8 point defects in crystals that contain yttrium, each with its change in volume per atom and distance to the site's neighbours. The numbers come from my PBEsol calculations in VASP 6.6.1.

| crystal | crystal structure | defect | change in volume (%) | mean distance to neighbours (Å) |
|---|---|---|---|---|
| Y4AlInN6 | P3m1 | 5.56% C | 0.605 | 2.360 |
| YAl2InN4 | P3m1 | 25% O, +3% biaxial strain in the (0001) plane | 1.921 | 2.246 |
| Y2TeO2 | I4/mmm | 10% Pb | 2.671 | 2.415 |
| Y2PN | R-3m | Ba-doped, cell of 28 atoms | 3.519 | 2.848 |
| YAlIr | Imma | 12.5% Zn | -0.290 | 2.656 |
| YSc2N3 | Fmmm | 25% Zr, −2.25% biaxial strain in the (110) plane | -0.078 | 2.266 |
| YRh | CsCl type | 12.5% Ir | -0.082 | 2.920 |
| Y2ScIn3N6 | C2 | 16.7% C | 1.820 | 2.383 |

- The distance to the site's neighbours is largest for YRh with 12.5% Ir, with 2.920 Å, and smallest for YAl2InN4 with 25% O, with 2.246 Å.
- I find no clear relation between the distance to the site's neighbours and the change in volume per atom in this table.
- Crystals that contain indium (3 of them) show a mean distance to the site's neighbours of 2.330 Å. The others show 2.621 Å.
- Compare YAl2InN4 with 25% O and YSc2N3 with 25% Zr: distance to the site's neighbours 2.246 Å and 2.266 Å, nearly equal. Change in volume per atom 1.921 % and -0.078 %, clearly apart.